The table lists the work function, mean nearest-neighbour distance and density of states near the Fermi level of 10 films with (111) faces. All values were calculated with PBEsol in the unnamed code.

\begin{tabular}{lrrrrr}
\hline
crystal & crystal structure & film & work function (eV) & mean nearest-neighbour distance (Å) & DOS within 0.2 eV of the Fermi level (states/eV per atom) \\
\hline
PdRu3(111) & Cu3Au type & 8.7 Å & 5.2 & 2.59 & 1.523 \\
Ti2Co3Pt15(111) & – & 11 Å, Ti at the surface & 5.4 & 2.68 & 1.443 \\
Sc6In2O(111) & Fm-3m & 5.1 Å & 3.9 & 2.40 & 1.367 \\
CeYAl6(111) & – & 10 Å, Y at the surface & 3.9 & 2.91 & 1.094 \\
GdPt3(111) & – & 9 Å, Gd at the surface & 4.3 & 2.83 & 0.920 \\
FeNi3(111) & – & 8 Å, Ni at the surface & 5.2 & 2.41 & 0.832 \\
Fe2Ni3Pt3(111) & – & 8 Å, Pt at the surface & 5.5 & 2.45 & 0.798 \\
CoSi2(111) & fluorite & 18.4 Å & 5.1 & 2.29 & 0.477 \\
Al2Ag3(111) & – & 12 Å, Al at the surface & 4.3 & 2.81 & 0.338 \\
Ni2CuSi3(111) & – & 12 Å, Cu at the surface & 4.3 & 2.25 & 0.334 \\
\hline
\end{tabular}

A similar mean nearest-neighbour distance does not mean a similar work function. Sc6In2O(111) has 2.40 Å and 3.9 eV, while FeNi3(111) has 2.41 Å and 5.2 eV. These data show no clear trend of work function with mean nearest-neighbour distance.